Crystals that contain indium: density and shear modulus

The calculations used PET-OMAD-S in UPET 0.3.1 and cover 9 crystals that contain indium. For each, the table gives the density and shear modulus.

```
crystal	density (g/cm³)	shear modulus (GPa)
NaInS2 (I-42d)	3.2	8
Al2GaIn2As3P2 (Pm)	4.5	32
AlGaIn4AsP5 (Cm)	4.5	33
Al3Ga5InSb3As6 (P31m)	5.0	31
Sc3GaIn2N6 (P31m)	5.1	51
In4P3N (P-43m)	5.2	36
In3SbAs2 (Imm2)	5.6	23
Ga5InAs4N2 (Pm)	5.7	43
In2CdSnSb4 (Cm)	5.7	20
```

The mean density is 5.4 g/cm³ among the 3 crystals that contain antimony and 4.7 g/cm³ among the others. For these crystals, knowing the shear modulus says little about the density.